Using VASP, mBJ calculations were carried out for 9 crystals that contain phosphorus. The table holds their calculated effective electron mass and band gap. The calculations used structures relaxed beforehand with PBE.

```
crystal,structure,electron mass (mₑ),band gap (eV)
B6As2PN3,P31m,0.3,0.67
Al4Ga3InAs2P6,Cm,0.3,2.04
Li3PSe2S2,P-42m,1.4,2.66
NaPS3,C2/m,2.1,2.88
Al3PN2,Imm2,0.4,0.68
Li3PS4,I-42m,1.5,3.90
Li3PSe2S2,Fmm2,1.3,3.09
LiZnP,half-Heusler,0.3,2.04
AlIn3Sb2P2,Cm,0.1,0.74
```

Across the table, the band gap ranged from 0.67 eV for B6As2PN3 to 3.90 eV for Li3PS4. A larger band gap tended to go with a larger effective electron mass.

Against this, Al4Ga3InAs2P6 had a larger band gap than Al3PN2 (2.04 eV and 0.68 eV), while its effective electron mass was smaller (0.3 mₑ and 0.4 mₑ). Averaged over the 4 crystals that contain sulfur, the band gap was 3.13 eV, against 1.23 eV for the rest.